### Crystals that contain silicon and their density of states near the Fermi level and Fermi velocity

For 10 crystals that contain silicon we compute the density of states near the Fermi level and Fermi velocity with TPSS, using VASP, and collect the results in the table below. The geometries rest on r2SCAN, with which we relax each crystal before the calculations reported here.

| crystal | structure | DOS within 0.2 eV of the Fermi level (states/eV per atom) | mean Fermi velocity (×10⁵ m/s) |
|---|---|---|---|
| Au3Si | Fm-3m | 0.2 | 11.6 |
| ZrTiSiGe | Pmmm | 0.5 | 3.6 |
| TiMoSiC | R3m | 0.8 | 3.4 |
| Ta2SiGe | Pmmm | 0.4 | 7.6 |
| La2InSi | Amm2 | 1.0 | 2.3 |
| HfWSiC | R3m | 0.3 | 3.6 |
| HfVSiC | R3m | 0.6 | 3.2 |
| ZrHfSiC | R3m | 0.4 | 5.7 |
| HfNbSi2 | R-3m | 0.6 | 4.1 |
| TiMoSi2 | Pmm2 | 0.5 | 5.2 |

Crystals with a higher Fermi velocity mostly have a lower density of states near the Fermi level. TiMoSi2 and HfWSiC depart from the trend. With a Fermi velocity of 5.2 ×10⁵ m/s, TiMoSi2 exceeds HfWSiC (3.6 ×10⁵ m/s), yet the density of states near the Fermi level of TiMoSi2, 0.5 states/eV per atom, is higher than that of HfWSiC, 0.3 states/eV per atom. Au3Si shows the highest Fermi velocity in the table (11.6 ×10⁵ m/s), while La2InSi shows the lowest (2.3 ×10⁵ m/s).